## Defect formation energy and density of states near the Fermi level of point defects in crystals that contain molybdenum

I calculated the defect formation energy and density of states near the Fermi level of 15 point defects in crystals that contain molybdenum with PBEsol in GPAW, and the table below lists the results.

```
crystal,crystal structure,defect,defect formation energy (eV),DOS within 0.4 eV of the Fermi level (states/eV per atom)
MoSi2,I4/mmm,"Mo vacancy, cell of 26 atoms",3.97,0.1
NbMo,Cmmm,"Mo vacancy, −1.5% biaxial strain in the (100) plane, cell of 31 atoms",3.53,0.8
NbMoGe4,Pmc2_1,"Nb vacancy, cell of 23 atoms",3.17,0.4
WMoAs2P2,Cm,"As-on-W antisite, cell of 36 atoms",3.04,0.3
TaMoN2,P-3m1,"N vacancy, cell of 35 atoms",2.86,0.4
MoSiGe,I4mm,"Ge vacancy, cell of 26 atoms",2.76,0.4
HfMoN2,P-6m2,"N interstitial, cell of 37 atoms",2.54,0.4
GaMo2C,P6_3/mmc,"Ga vacancy, cell of 31 atoms",2.15,0.6
Ti2Mo2C3,R3m,"C vacancy (site 2 of 3), cell of 27 atoms",1.48,0.6
Al5CuWMo,P4/mmm,"W vacancy, cell of 31 atoms",1.28,0.3
WMoN2,P3m1,"Mo vacancy (site 1 of 2), cell of 31 atoms",0.94,0.4
AlPtMo6,Pm-3,"Al-on-Pt antisite, cell of 32 atoms",0.07,0.7
TaW6Mo,R-3m,"Mo-on-W antisite (next to 3 Mo, 1 Ta and 4 W), cell of 32 atoms",-0.01,0.4
Al4Ir2Ru2Mo,P3m1,"Al vacancy (next to 1 Ir, 3 Mo and 6 Ru), cell of 35 atoms",-0.59,0.6
NbMoB4,Pmmm,"Nb-on-Mo antisite, cell of 24 atoms",-1.30,0.4
```

Of all entries, the Mo vacancy in MoSi2 comes out with the highest defect formation energy (3.97 eV), while the Nb-on-Mo antisite in NbMoB4 has the lowest (-1.30 eV). There is no clear tendency linking the density of states near the Fermi level to the defect formation energy among these crystals. Averaged over the 3 crystals that contain aluminium, the defect formation energy is 0.25 eV. For the rest it is 2.09 eV. For the defect energies I assume neutral defects and atoms exchanged with the pure elements.